This table covers 12 crystals that contain oxygen. Its columns hold the bulk modulus, density and Young's modulus, which we obtain from MACE-MPA-0+D3(BJ) calculations in MACE 0.3.16. We obtain the mean atomic mass from the formula alone, not from the calculations.

```
crystal               structure  bulk modulus (GPa)  density (g/cm³)  Young's modulus (GPa)  mean atomic mass (u)
SnO2                      Fd-3m                64.9             2.80                  29.90                 50.24
Mg4ZrGeO8                   I-4                88.9             3.50                  78.72                 27.79
BaSr2Si6N2O12               P-3                71.1             3.85                  94.69                 30.48
CaBeO4                   P2_1/c               117.8             3.25                 128.42                 18.85
SiO2                      Fd-3m               148.1             1.94                 145.53                 20.03
Na2CaZrO4                   P-1                89.2             3.85                 147.35                 30.16
Al2AsCNO                   R-3m               172.5             4.14                 183.00                 28.48
BaSn2PbO6                  Pmm2               128.4             7.92                 195.50                 67.79
Ta3SbO10                     Pm               193.3             6.95                 207.34                 58.90
Zr3GeO8                    Cmmm               189.6             5.38                 221.66                 39.52
Ba2ZrTiO6                 Fm-3m               160.4             6.06                 236.32                 50.97
SrTiO3         cubic perovskite               179.9             5.07                 281.01                 36.70
```

Where the density is higher, the mean atomic mass tends to be higher too. Compare Al2AsCNO and SnO2. The density of Al2AsCNO is higher, 4.14 g/cm³ against 2.80 g/cm³, but its mean atomic mass is lower: 28.48 u against 50.24 u. The volume per atom explains the result. For SnO2 it is 29.82 Å³, for Al2AsCNO only 11.41 Å³. Since density is the mean atomic mass divided by this volume, SnO2 ends up less dense even though its atoms weigh more. If we take the 3 crystals that contain barium, their density averages 5.94 g/cm³. The rest average 4.10 g/cm³.